### Calculated density of states near the Fermi level and product of resistivity and mean free path for crystals that contain platinum

This file covers 8 crystals that contain platinum. Their density of states near the Fermi level and product of resistivity and mean free path are results of calculations with r2SCAN in the unnamed plane-wave code, not measured values. Mean atomic masses are included for reference. They follow from the formula of each crystal.

| crystal | structure | mean atomic mass (u) | DOS within 0.2 eV of the Fermi level (states/eV per atom) | resistivity × mean free path (×10⁻¹⁶ Ω m²) |
|---|---|---|---|---|
| PtSi2 | Pnnm | 84 | 0.3 | 17.89 |
| SrGa3Pt | I4mm | 98 | 0.4 | 12.76 |
| Ag3Pt | Pmmm | 130 | 0.3 | 11.22 |
| PdPtSi | half-Heusler | 110 | 0.4 | 9.54 |
| AlCu2Pt | I-4m2 | 87 | 0.3 | 9.13 |
| PtSiGe | half-Heusler | 99 | 0.4 | 8.93 |
| AuPt2 | I4/mmm | 196 | 1.2 | 6.69 |
| AgPt5 | P4/mmm | 181 | 1.3 | 6.61 |

Of the crystals listed, PtSi2 has the largest product of resistivity and mean free path (17.89 ×10⁻¹⁶ Ω m²) and AgPt5 the smallest (6.61 ×10⁻¹⁶ Ω m²). Across the table, the product of resistivity and mean free path mostly falls as the density of states near the Fermi level rises, though not in every case. SrGa3Pt and AlCu2Pt run against the tendency: with a density of states near the Fermi level of 0.4 states/eV per atom against 0.3 states/eV per atom, SrGa3Pt has the higher density of states near the Fermi level, whereas its product of resistivity and mean free path, 12.76 ×10⁻¹⁶ Ω m² against 9.13 ×10⁻¹⁶ Ω m², is larger.